All of the numbers in the following table come from calculations with LDA, run in CP2K. They give the maximum atomic spin moment and maximum gap near the Fermi level of 11 point defects in crystals that contain oxygen. Before these calculations, the crystal structures had already been relaxed with a different method, PBE.

```
crystal    crystal structure                                                                defect  max. spin moment of an atom (μB)  max. gap near the Fermi level (eV)
MgTi2MnO6                 R3                                   Ti-on-Mn antisite, cell of 40 atoms                             4.583                               0.857
ZrO2                P4_2/nmc                                                                 25% N                             0.842                               1.066
TiO2                    Pnnm    N-doped, −1.5% biaxial strain in the (100) plane, cell of 48 atoms                             0.765                               1.092
LaAgO2                  R-3m                                      O interstitial, cell of 29 atoms                             0.803                               1.624
ScBO3                   R-3c                                            Ge-doped, cell of 30 atoms                             0.574                               2.398
NaAlO2                  R-3m  Cd-doped, +1.2% biaxial strain in the (0001) plane, cell of 28 atoms                             0.139                               3.402
SiO2                      C2                                             P-doped, cell of 24 atoms                             0.900                               3.822
Y2O3                    Ia-3                             Y vacancy (site 2 of 2), cell of 39 atoms                             0.303                               4.055
LaYAl2O6                 R32                                           Y vacancy, cell of 39 atoms                             0.329                               4.546
MgCO3                   R-3c                                                               12.5% B                             0.274                               4.696
Al2O3                   R-3c                                          Al vacancy, cell of 39 atoms                             0.464                               5.281
```

Of all the crystals listed, the Ti-on-Mn antisite in MgTi2MnO6 has the largest maximum atomic spin moment (4.583 μB) and Cd-doped NaAlO2 the smallest (0.139 μB). In most cases, the crystal with the larger maximum atomic spin moment of a pair is also the one whose maximum gap near the Fermi level is smaller, so one property tends to fall as the other rises. We should not expect the rule to hold for every pair. For the Al vacancy in Al2O3 and Cd-doped NaAlO2, the maximum atomic spin moment values are 0.464 μB and 0.139 μB, so the Al vacancy in Al2O3 has the larger one, but the maximum gap near the Fermi level values are 5.281 eV and 3.402 eV, and the maximum gap near the Fermi level of the Al vacancy in Al2O3 is larger.